## Crystals that contain vanadium: mean nearest-neighbour distance, net spin moment per atom and density

The mean nearest-neighbour distance, net spin moment per atom and density given here for 14 crystals that contain vanadium are computed values. They come from PBEsol calculations carried out with GPAW. The column for mean atomic mass needs no calculation. The formula of each crystal determines it.

| crystal | structure | mean atomic mass (u) | mean nearest-neighbour distance (Å) | net moment per atom (μB) | density (g/cm³) |
|---|---|---|---|---|---|
| MgV2ZnF10 | C2 | 27.3 | 1.9223 | 0.3 | 3.7 |
| VO2 | P4_2/mnm | 27.6 | 1.9130 | 0.3 | 4.7 |
| VMnO3 | R32 | 30.8 | 1.9688 | 1.2 | 5.1 |
| VMnCr4O8 | F-43m | 31.6 | 1.9752 | 1.4 | 5.0 |
| VMnCS | P3m1 | 37.5 | 2.1406 | 0.4 | 5.9 |
| VCrS4 | Cmmm | 38.5 | 2.2727 | 0.3 | 3.8 |
| VCdO3 | Cmmm | 42.3 | 1.8843 | 0.2 | 4.4 |
| Hf2TiVO8 | Imm2 | 48.6 | 1.9542 | 0.1 | 7.1 |
| HfVO4 | I-4m2 | 48.9 | 1.9547 | 0.2 | 6.6 |
| VMn | WC type | 52.9 | 2.5357 | 0.7 | 7.3 |
| ScVZn2 | P4/mmm | 56.7 | 2.6872 | 0.4 | 6.0 |
| V2SbTe | P-6m2 | 87.8 | 2.7219 | 0.8 | 7.3 |
| VWSe4 | Cmmm | 91.8 | 2.4465 | 0.1 | 7.5 |
| V3Pd3Pt2Ge2 | P3m1 | 100.8 | 2.4842 | 0.2 | 10.1 |

The density of V3Pd3Pt2Ge2 is the highest in this set, at 10.1 g/cm³. At the other end, MgV2ZnF10 has a density of 3.7 g/cm³. There is a tendency for mean atomic mass and density to move in the same direction. Crystals with a higher mean atomic mass mostly show a higher density. An example against the trend is VCrS4. Its mean atomic mass of 38.5 u exceeds the 30.8 u of VMnO3. Its density of 3.8 g/cm³ is nonetheless lower than that of VMnO3, which is 5.1 g/cm³. VCrS4 is less dense than VMnO3, although its atoms are heavier. The reason is the space each atom occupies. The volume per atom is 16.63 Å³ for VCrS4 and 10.12 Å³ for VMnO3. Since density is mean atomic mass over volume per atom, the larger volume of VCrS4 outweighs its heavier atoms.

Some of these crystals exist only on paper. Calculations of this kind do not show whether all of them can be made.